What follows is a table of 12 films with (110) faces with their electron affinity, mean nearest-neighbour distance, minimum direct gap and ionisation energy, each value calculated with PBEsol in Quantum ESPRESSO 7.5.

```
crystal        crystal structure                     film  electron affinity (eV)  mean nearest-neighbour distance (Å)  minimum direct gap (eV)  ionisation energy (eV)
SiO2(110)                 rutile                   14.8 Å                   4.003                                1.742                    3.903                   7.906
BN(110)              zinc blende                    6.4 Å                   4.432                                1.506                    2.499                   6.565
GaN(110)             zinc blende                   15.9 Å                   4.259                                1.922                    1.565                   5.821
Al2AsP(110)               Pmn2_1                   13.6 Å                   3.996                                2.363                    1.635                   5.502
CsCl(110)              CsCl type                   23.0 Å                   0.912                                3.492                    4.555                   5.467
HgCdTe2(110)              Pmc2_1                    8.0 Å                   4.114                                2.755                    0.980                   5.094
InAs(110)                      –   9 Å, As at the surface                   4.083                                2.620                    0.828                   4.911
AlN(110)               rock salt                    7.2 Å                   3.785                                1.957                    0.748                   4.534
CaTe(110)              rock salt                    8.9 Å                   2.938                                3.046                    1.704                   4.430
BaSrTe2(110)                   –  10 Å, Sr at the surface                   2.797                                3.268                    1.825                   4.362
BaTe(110)                      –  10 Å, Ba at the surface                   2.579                                3.353                    1.716                   4.055
Sn4PbSe5(110)             I4/mmm                    6.0 Å                   3.437                                2.740                    0.553                   3.990
```

The largest mean nearest-neighbour distance belongs to CsCl(110) and the smallest mean nearest-neighbour distance belongs to BN(110), with values of 3.492 Å and 1.506 Å. The electron affinity tends to move opposite to the mean nearest-neighbour distance, in the sense that crystals whose mean nearest-neighbour distance is larger mostly have a smaller electron affinity. An example that does not follow the pattern is HgCdTe2(110), whose mean nearest-neighbour distance of 2.755 Å exceeds the 1.957 Å of AlN(110), while the electron affinity of HgCdTe2(110) (4.114 eV) is larger than that of AlN(110) (3.785 eV).